# A table of minimum direct gaps for crystals with the half-Heusler structure

Below are the minimum direct gaps of 14 crystals with the half-Heusler structure, obtained from LDA calculations in PySCF. The crystal structures had been relaxed beforehand with r2SCAN. The mean atomic mass requires no calculation, since the formula alone fixes it.

```
crystal  minimum direct gap (eV)  mean atomic mass (u)
HfRhBi                      0.20                163.46
LiZnAs                      0.53                 49.08
NbGaPt                      0.56                119.24
ZrTeO                       0.80                 78.27
HfGaAu                      0.86                148.39
ZrPdSn                      1.06                105.45
ZrSeO                       1.20                 62.06
ZrPdGe                      1.21                 90.09
TiPdSn                      1.22                 91.00
HfPdSn                      1.35                134.54
HfPdGe                      1.46                119.18
HfRhSb                      1.46                134.39
TiPdGe                      1.48                 75.64
TiPtGe                      1.80                105.19
```

The minimum direct gap and the mean atomic mass show no clear relation in this table. Of the crystals listed, 4 contain germanium. Their minimum direct gap averages 1.49 eV, that of the others 0.92 eV.